We report here the lattice parameter a and maximum zone-centre phonon frequency without LO shift of 8 crystals of the WC type, each calculated with MEAM in LAMMPS.

| crystal | a (Å) | max. phonon at Γ, no LO shift (cm⁻¹) |
|---|---|---|
| FePd | 2.669 | 176.5 |
| CoPt | 2.681 | 213.1 |
| LiMg | 3.179 | 228.7 |
| CoCu | 2.515 | 230.0 |
| NiPd | 2.656 | 230.4 |
| FeCo | 2.523 | 309.8 |
| PtMo | 2.793 | 352.2 |
| TiAl | 2.915 | 434.4 |

LiMg shows the largest lattice parameter a in the set, 3.179 Å, and CoCu the smallest, 2.515 Å. The maximum zone-centre phonon frequency without LO shift and the lattice parameter a do not appear to be related in any systematic way here. The 3 crystals that contain cobalt have a mean lattice parameter a of 2.573 Å, compared with 2.842 Å for the rest. For LiMg and CoCu, the maximum zone-centre phonon frequency without LO shift is nearly identical (228.7 cm⁻¹, 230.0 cm⁻¹), while the lattice parameter a differs clearly (3.179 Å, 2.515 Å).